# Crystals of space group R-3m: elastic constant C11, elastic constant C12, minimum direct gap and elastic constant C13

The table below lists the elastic constant C11, elastic constant C12, minimum direct gap and elastic constant C13 of 14 crystals of space group R-3m, and every value in it was calculated with PBE in SIESTA.

| crystal | C11 (GPa) | C12 (GPa) | minimum direct gap (eV) | C13 (GPa) |
|---|---|---|---|---|
| NaHF2 | 39.06 | 15.7 | 7.0 | 21.7 |
| ScAgF4 | 121.09 | 81.0 | 2.7 | 59.7 |
| ScAuF4 | 112.03 | 85.7 | 1.0 | 66.8 |
| Sc2Al2InN5 | 395.39 | 125.6 | 2.4 | 85.4 |
| YInN2 | 298.18 | 95.2 | 1.6 | 75.8 |
| LiScF4 | 146.15 | 59.6 | 5.9 | 42.6 |
| LiCoO2 | 338.24 | 99.7 | 0.9 | 65.7 |
| LaOF | 181.94 | 78.6 | 4.3 | 77.4 |
| BaHgSe2 | 22.57 | 16.9 | 2.1 | 20.0 |
| SrCdF4 | 113.16 | 63.5 | 4.4 | 61.4 |
| KYF4 | 100.98 | 43.5 | 7.2 | 26.7 |
| SrMgF4 | 69.33 | 75.2 | 6.0 | 55.0 |
| ZnGeN2 | 399.26 | 109.5 | 0.8 | 82.8 |
| SrMgS2 | 99.08 | 37.0 | 3.0 | 34.8 |

- Reading down the column, we find that the minimum direct gap is largest for KYF4, at 7.2 eV, and smallest for ZnGeN2, at 0.8 eV.
- As a rule of thumb for this table, a larger minimum direct gap mostly comes with a lower elastic constant C12, even if not every pair of crystals follows it.
- The comparison of SrMgF4 with BaHgSe2 goes against the trend. Although SrMgF4 has the larger minimum direct gap of the two, 6.0 eV rather than 2.1 eV, its elastic constant C12 is higher: 75.2 GPa against 16.9 GPa.
- The mean minimum direct gap is 4.8 eV for the 8 crystals that contain fluorine and 1.8 eV for the crystals that remain.